### Crystals of space group P3m1 that contain nitrogen: minimum direct gaps

Calculations with HSE06@PBE in GPAW 26.7.0 provide the minimum direct gaps of the 18 crystals of space group P3m1 that contain nitrogen shown in the table below. Prior to these calculations, all structures were relaxed with PBE. The column of mean atomic mass is obtained from the formula of each crystal rather than from the calculations.

| crystal | minimum direct gap (eV) | mean atomic mass (u) |
|---|---|---|
| AlB5N6 | 6.18 | 13.8 |
| B2PN | 1.81 | 16.7 |
| Al2BN3 | 5.44 | 17.8 |
| Al7BN8 | 5.23 | 19.5 |
| AlBPN | 2.12 | 20.7 |
| AlGaB2N4 | 5.09 | 21.8 |
| YAl3B2N6 | 3.66 | 23.0 |
| Al5InN6 | 2.51 | 27.8 |
| YAlBN3 | 2.94 | 28.1 |
| Al5In2BN8 | 2.06 | 30.5 |
| Al3InN4 | 2.46 | 31.5 |
| GaInBN3 | 1.81 | 39.6 |
| Ga2InBN4 | 1.84 | 40.1 |
| Al3Ga2In3N8 | 1.51 | 42.3 |
| Al2Ga3In3N8 | 1.44 | 45.0 |
| AlGa3In2N6 | 1.49 | 45.8 |
| YGaN2 | 2.06 | 46.7 |
| Ga2InN3 | 1.40 | 49.4 |

The mean atomic mass and the minimum direct gap move in opposite directions in most cases, though not in every pair of crystals. YAlBN3 departs from this tendency. Its mean atomic mass is higher than that of B2PN (28.1 u against 16.7 u), yet its minimum direct gap is larger (2.94 eV against 1.81 eV). Of the crystals listed, AlB5N6 has the largest minimum direct gap, at 6.18 eV, and Ga2InN3 the smallest minimum direct gap, at 1.40 eV. Separating out the 9 crystals that contain indium gives a mean minimum direct gap of 1.84 eV for this group and 3.84 eV for the others.